For 9 crystals of space group P-3m1 we calculated the minimum direct gaps with HSE06 in the unnamed code, and the results are in the table below. The structures used here come from an earlier relaxation with r2SCAN. The mean atomic mass column is taken from the formula rather than from the calculations.

```
crystal,minimum direct gap (eV),mean atomic mass (u)
In2O3,2.21,56
Y2S3,3.04,55
La2S3,3.16,75
Sc2InN3,3.35,41
Ba2SrTi3O9,3.41,43
Ba2CaTi3O9,3.45,40
Hf2CN4,3.87,61
Ba2CaZr3O9,4.97,49
LaYO3,5.24,55
```

Of all crystals in the table, LaYO3 has the largest minimum direct gap (5.24 eV) and In2O3 the smallest minimum direct gap (2.21 eV). The mean atomic mass and the minimum direct gap show no obvious trend against each other in this set. The mean atomic mass hardly differs between In2O3 (56 u) and LaYO3 (55 u). The minimum direct gap does, though: 2.21 eV for In2O3, 5.24 eV for LaYO3.